The following table gives calculated effective hole mass, effective electron mass and density for 13 crystals that contain aluminium. The calculations used PBE+D3(BJ) as implemented in VASP.

<table>
<tr><th>crystal</th><th>hole mass (mₑ)</th><th>electron mass (mₑ)</th><th>density (g/cm³)</th></tr>
<tr><td>HfZnAl2O6 (P-3m1)</td><td>1.66</td><td>1.6</td><td>5.8</td></tr>
<tr><td>AlGa4In3S8 (P3m1)</td><td>0.42</td><td>0.2</td><td>4.1</td></tr>
<tr><td>AlPSe2S2 (P-4)</td><td>0.98</td><td>0.8</td><td>3.1</td></tr>
<tr><td>Al4Se3S (R3m)</td><td>0.46</td><td>0.5</td><td>3.3</td></tr>
<tr><td>Al4TeSeS2 (R3m)</td><td>0.30</td><td>0.4</td><td>3.2</td></tr>
<tr><td>Al4Ga2Sb3P3 (Pm)</td><td>0.20</td><td>0.2</td><td>4.0</td></tr>
<tr><td>AlS (P6_3mc)</td><td>0.61</td><td>0.6</td><td>2.3</td></tr>
<tr><td>LiAlBr4 (P-4m2)</td><td>0.58</td><td>0.2</td><td>4.0</td></tr>
<tr><td>Al4Ga2Sb3As2P (Pm)</td><td>0.16</td><td>0.1</td><td>4.3</td></tr>
<tr><td>Al3Ga5Te8 (P3m1)</td><td>0.22</td><td>0.3</td><td>5.0</td></tr>
<tr><td>Al2B4AsN5 (Amm2)</td><td>0.62</td><td>0.4</td><td>2.6</td></tr>
<tr><td>AlAuCl4 (C2/m)</td><td>2.77</td><td>0.5</td><td>4.4</td></tr>
<tr><td>AlGa2InS6 (R3)</td><td>0.64</td><td>0.1</td><td>4.2</td></tr>
</table>

HfZnAl2O6 shows the highest density in the table (5.8 g/cm³), while AlS shows the lowest density (2.3 g/cm³). The effective electron mass does not follow the density in any evident manner here. Of the entries, 6 contain sulfur. Their density averages 3.4 g/cm³, against 4.3 g/cm³ for the others.